For 10 crystals that contain molybdenum, density and volume per atom were computed. The method was MACE-MPA-0, and the program was MACE. The table shows the results.

\begin{tabular}{lrrr}
\hline
crystal & structure & density (g/cm³) & volume per atom (Å³) \\
\hline
WMo3N4 & P2/m & 11.025 & 9.935 \\
HfMoN2 & P-3m1 & 11.143 & 11.268 \\
ZrHf2MoN4 & P3m1 & 10.558 & 11.799 \\
NbCo8Mo3 & P-4m2 & 9.641 & 12.232 \\
Mo2C & Pbcn & 9.106 & 12.395 \\
Na2ZrMoO6 & R3 & 4.299 & 12.715 \\
TaCo3Ir3Mo & Amm2 & 15.818 & 13.521 \\
Ir6MoSi6 & P6/mmm & 12.624 & 14.345 \\
WMoGe4 & Cmme & 10.122 & 15.593 \\
TaMo2 & Fmmm & 12.512 & 16.495 \\
\hline
\end{tabular}

The volume per atom is largest for TaMo2 (16.495 Å³) and smallest for WMo3N4 (9.935 Å³). Sorting by volume per atom gives no clear order in the density.

Density in g/cm³ = 1.6605 × (mean atomic mass in u) / (volume per atom in Å³). The mean volume per atom is 11.001 Å³ for the 3 crystals that contain nitrogen. It is 13.899 Å³ for the rest.